This table covers 6 crystals of space group P2_1 that contain cobalt. Its columns hold the bulk modulus, longitudinal speed of sound, lattice parameter b and transverse speed of sound, which we obtain from SevenNet-l3i5 calculations in SevenNet.

```
crystal,bulk modulus (GPa),longitudinal speed of sound (km/s),b (Å),transverse speed of sound (km/s)
CoIrSi2,234,5.44,4.634,2.29
GaCo2As,153,4.90,4.686,2.18
FeCoSn2,144,4.60,5.039,1.97
CoIrSiGe,164,4.54,4.609,2.05
Ga2FeCo,116,4.33,4.675,1.83
CoPdGe2,112,3.99,4.740,1.59
```

The lattice parameter b is largest for FeCoSn2 and smallest for CoIrSiGe: 5.039 Å against 4.609 Å. Where the lattice parameter b is larger, the bulk modulus tends to be lower. The tendency fails for CoIrSi2 against CoIrSiGe: the lattice parameter b of CoIrSi2 is larger (4.634 Å versus 4.609 Å), and still its bulk modulus is higher (234 GPa versus 164 GPa).